Films with (100) faces: computed surface energy and electron affinity

This entry collects surface energy and electron affinity of 8 films with (100) faces, each obtained with PBE+D3(BJ) in CP2K.

| crystal | crystal structure | film | surface energy (J/m²) | electron affinity (eV) |
|---|---|---|---|---|
| SnO2(100) | rutile | 7.2 Å | 1.40 | 6.73 |
| GeSnO4(100) | P-42_1m | 9.2 Å | 1.22 | 6.65 |
| GeO2(100) | rutile | 4.4 Å | 1.10 | 6.41 |
| AlInO3(100) | C2/m | 12.8 Å | 0.68 | 4.41 |
| LaBiSe2O(100) | P4/nmm | 8.2 Å | 0.68 | 4.21 |
| Zn3SO2(100) | Imm2 | 3.5 Å | 0.68 | 3.61 |
| In5SbAs2P2(100) | Imm2 | 4.4 Å | 0.56 | 3.53 |
| CsGaS2(100) | C2/c | 10.7 Å | 0.32 | 2.46 |

Among these crystals, the largest electron affinity belongs to SnO2(100) and the smallest electron affinity to CsGaS2(100). A larger electron affinity generally goes with a higher surface energy across these crystals.